For 17 crystals that contain zinc, the table gives the density of states near the Fermi level and Drude plasma energy as calculated in the unnamed code at the PBEsol level.

\begin{tabular}{lrr}
\hline
crystal & DOS within 0.2 eV of the Fermi level (states/eV per atom) & Drude plasma energy (eV) \\
\hline
ZnPt (CsCl type) & 0.47 & 6.890 \\
ZnIn2 (fluorite) & 0.36 & 8.633 \\
ZnNi (P4/mmm) & 0.29 & 6.403 \\
Li3Zn2 (R-3m) & 0.34 & 6.471 \\
ZnInSb (P4/nmm) & 0.36 & 5.785 \\
Zn2Au (antifluorite) & 0.36 & 8.710 \\
Zn2CdSb2 (P-3m1) & 0.26 & 4.789 \\
ZnCu (CsCl type) & 0.24 & 9.762 \\
Ca3ZnO (Pm-3m) & 0.67 & 3.659 \\
SrZnSi (P6\_3/mmc) & 0.25 & 2.152 \\
TiZn3 (Cu3Au type) & 0.77 & 4.883 \\
ZrZnNi4 (F-43m) & 0.61 & 2.757 \\
TiZn3 (Fm-3m) & 0.47 & 3.754 \\
LiZnSb (P4/nmm) & 0.08 & 1.607 \\
MgScZn2 (Heusler) & 0.36 & 5.522 \\
HfZn3 (Fm-3m) & 0.27 & 4.367 \\
Zn3Ni (P4/mmm) & 0.36 & 7.307 \\
\hline
\end{tabular}

The density of states near the Fermi level is highest for TiZn3 (Cu3Au type), at 0.77 states/eV per atom, and lowest for LiZnSb, at 0.08 states/eV per atom. Knowing the Drude plasma energy of a crystal in this table tells little about its density of states near the Fermi level.

The Drude plasma energy hardly separates Zn2CdSb2 (4.789 eV) from TiZn3 (Cu3Au type) (4.883 eV). Their densities of states near the Fermi level, 0.26 states/eV per atom and 0.77 states/eV per atom, are clearly apart. The 3 crystals that contain antimony have a mean density of states near the Fermi level of 0.23 states/eV per atom, the others a mean of 0.42 states/eV per atom.